## Minimum direct gap and ionisation energy for films with (110) faces that contain selenium

Included here are 8 films with (110) faces that contain selenium, each with its minimum direct gap and ionisation energy. The calculations were carried out in VASP at the LAK level. Structures were taken as relaxed with PBE prior to the calculations reported here.

<table>
<tr><th>crystal</th><th>crystal structure</th><th>film</th><th>minimum direct gap (eV)</th><th>ionisation energy (eV)</th></tr>
<tr><td>Y2Si2SeO6(110)</td><td>–</td><td>11 Å, Se at the surface</td><td>4.57</td><td>6.82</td></tr>
<tr><td>GeSe2(110)</td><td>I-42d</td><td>15.0 Å</td><td>1.87</td><td>6.45</td></tr>
<tr><td>Cd3Se2S(110)</td><td>Cmc2_1</td><td>4.2 Å</td><td>2.60</td><td>6.30</td></tr>
<tr><td>InAgSe2(110)</td><td>I-42d</td><td>4.4 Å</td><td>2.34</td><td>6.13</td></tr>
<tr><td>CdSe(110)</td><td>zinc blende</td><td>13.2 Å</td><td>1.71</td><td>6.09</td></tr>
<tr><td>HgSe(110)</td><td>zinc blende</td><td>20.0 Å</td><td>0.23</td><td>5.54</td></tr>
<tr><td>MgSe(110)</td><td>rock salt</td><td>7.8 Å</td><td>1.95</td><td>5.46</td></tr>
<tr><td>PbSe(110)</td><td>rock salt</td><td>13.1 Å</td><td>1.40</td><td>4.90</td></tr>
</table>

Of the crystals listed, PbSe(110) has the lowest ionisation energy (4.90 eV) and Y2Si2SeO6(110) the highest (6.82 eV). On the whole, ionisation energy and minimum direct gap rise together: where the ionisation energy is higher, the minimum direct gap tends to be larger as well. The trend does not hold for GeSe2(110) and InAgSe2(110). Although GeSe2(110) has the higher ionisation energy of the two (6.45 eV versus 6.13 eV), its minimum direct gap of 1.87 eV is smaller than that of InAgSe2(110) (2.34 eV).